Computed Debye temperature, shear modulus and lattice parameter a for crystals with the hcp structure

Below are SevenNet-l3i5 values of Debye temperature, shear modulus and lattice parameter a for 8 crystals with the hcp structure, all calculated with SevenNet.

| crystal | elastic Debye temperature (K) | shear modulus (GPa) | a (Å) |
|---|---|---|---|
| Al | 333.43 | 17.3 | 2.8263 |
| Ti | 251.97 | 17.0 | 2.9458 |
| Sc | 375.08 | 32.9 | 3.3146 |
| Pd | 279.16 | 49.1 | 2.7925 |
| Y | 185.66 | 14.2 | 3.6466 |
| Tc | 304.26 | 54.0 | 2.7608 |
| Be | 955.08 | 61.9 | 2.2530 |
| Ir | 308.82 | 111.1 | 2.7572 |

Y has the largest lattice parameter a (3.6466 Å) and Be the smallest lattice parameter a (2.2530 Å). Crystals with a higher shear modulus tend to have a smaller lattice parameter a. Compared with Al, Sc has a higher shear modulus (32.9 GPa versus 17.3 GPa) and yet a larger lattice parameter a (3.3146 Å versus 2.8263 Å).